**Computed density and volume per atom for crystals of two elements**

Using VASP, I obtained the density and volume per atom of 11 crystals of two elements at the PBE level. These calculated values are listed in the table.

```
crystal,density (g/cm³),volume per atom (Å³)
NbC (rock salt),7.7,11.32
MgBe (CsCl type),1.9,14.68
MgS (Ama2),2.6,17.79
GaP2 (P-4m2),4.1,17.79
TaAl2 (P-1),7.3,17.93
KRu4 (P6/mmm),7.8,18.95
GaSi2 (P-6m2),3.3,20.84
Ga2As3 (R-3c),5.2,23.11
BiSe4 (Fd-3m),6.1,28.45
Ca2P (Pm),2.1,29.94
BiTe (P-3m1),7.8,36.03
```

In this table I find no clear relation between the volume per atom and the density. I obtained densities from the relation ρ = 1.6605 × m/V, where m is the mean atomic mass in u, V is the volume per atom in Å³, and ρ is in g/cm³. I find a clear difference in density between MgS and TaAl2, 2.6 g/cm³ against 7.3 g/cm³, even though their volumes per atom are close at 17.79 Å³ and 17.93 Å³. As is typical for PBE, the calculated volumes are likely to be slightly too large and the densities slightly too small.